Effective electron mass, minimum direct gap and lattice parameter a across crystals of space group Amm2 that contain selenium

This table covers 6 crystals of space group Amm2 that contain selenium. Its columns give the effective electron mass, minimum direct gap and lattice parameter a, computed with LDA using SIESTA. The mean atomic mass is given by the composition. The calculations do not produce it.

| crystal | electron mass (mₑ) | minimum direct gap (eV) | mean atomic mass (u) | a (Å) |
|---|---|---|---|---|
| Zn2Cd2TeSeS2 | 0.09 | 0.7 | 78.28 | 4.124 |
| MgCd3Se2S2 | 0.12 | 1.2 | 72.95 | 4.140 |
| Mg2Cd2TeSeS2 | 0.15 | 1.1 | 68.02 | 4.222 |
| Mg7ZnTe2Se6 | 0.17 | 1.8 | 60.28 | 4.236 |
| Cd2Pb2TeSeS2 | 0.36 | 0.8 | 113.74 | 4.305 |
| Mg7PbTe2Se6 | 0.67 | 2.1 | 69.15 | 4.307 |

Mg7PbTe2Se6 has the largest minimum direct gap here, 2.1 eV. Zn2Cd2TeSeS2 has the smallest, 0.7 eV. Put the mean atomic mass next to the minimum direct gap. Where the mean atomic mass is higher, the minimum direct gap is mostly smaller.

Not every pair follows this. For MgCd3Se2S2, the mean atomic mass is 72.95 u, above the 68.02 u of Mg2Cd2TeSeS2. But the minimum direct gap of MgCd3Se2S2 is 1.2 eV, which is larger than the 1.1 eV of Mg2Cd2TeSeS2. The mean atomic mass of Mg2Cd2TeSeS2 is 68.02 u. That of Mg7PbTe2Se6 is 69.15 u, nearly the same. But their minimum direct gap values, 1.1 eV and 2.1 eV, are clearly apart.